On the maximum shift of a host atom and defect formation energy of point defects in crystals that contain arsenic

Set out below are the maximum shift of a host atom and defect formation energy of 14 point defects in crystals that contain arsenic. Every value was calculated with SevenNet, using SevenNet-l3i5.

| crystal | crystal structure | defect | max. shift of a host atom (Å) | defect formation energy (eV) |
|---|---|---|---|---|
| TaNb5As6 | P-6m2 | As vacancy (site 3 of 3), cell of 35 atoms | 0.058 | 3.299 |
| Ga5As4P | R3m | As vacancy (site 4 of 4), cell of 29 atoms | 0.108 | 2.607 |
| SrCd2As2 | P-3m1 | Cd vacancy, +1.2% biaxial strain in the (0001) plane, cell of 29 atoms | 0.175 | 1.302 |
| In2AsP | R3m | In-on-P antisite, +3% biaxial strain in the (0001) plane, cell of 28 atoms | 0.196 | 1.315 |
| AlGa3AsP3 | R3m | Ga vacancy (site 2 of 3), cell of 31 atoms | 0.325 | 2.341 |
| B2AsP | P-4m2 | H interstitial, cell of 33 atoms | 0.355 | 0.947 |
| Al2In4Sb3As3 | Cm | Sb-on-Al antisite (next to 3 As and 1 Sb), cell of 24 atoms | 0.362 | 1.369 |
| Al5As3P2 | Cm | As vacancy (site 1 of 3), cell of 29 atoms | 0.410 | 3.692 |
| NaZnAs | P4/nmm | O interstitial, cell of 25 atoms | 0.624 | -1.535 |
| MnPdAs | P-62m | Mn-on-As antisite (next to 6 Mn and 3 Pd), cell of 27 atoms | 0.699 | 0.718 |
| AlIn6As7 | I-4m2 | As vacancy (site 2 of 4), cell of 27 atoms | 1.104 | 1.867 |
| MgSiAs2 | I-42d | Si interstitial, cell of 33 atoms | 1.197 | 1.862 |
| AlGa2InBiSbAs2 | Pm | Sb vacancy, cell of 31 atoms | 1.335 | 1.486 |
| InAs | wurtzite | As interstitial, cell of 37 atoms | 1.356 | 1.813 |

No crystal in the table exceeds the As interstitial in InAs in maximum shift of a host atom (1.356 Å), and none falls below the As vacancy in TaNb5As6 (0.058 Å). One looks in vain here for a systematic link between the defect formation energy and the maximum shift of a host atom. A mean maximum shift of a host atom of 0.279 Å is found for the 5 crystals that contain phosphorus, and one of 0.768 Å for the remaining crystals.

Only neutral defects are considered here, and their energies assume that atoms are exchanged with the pure elements.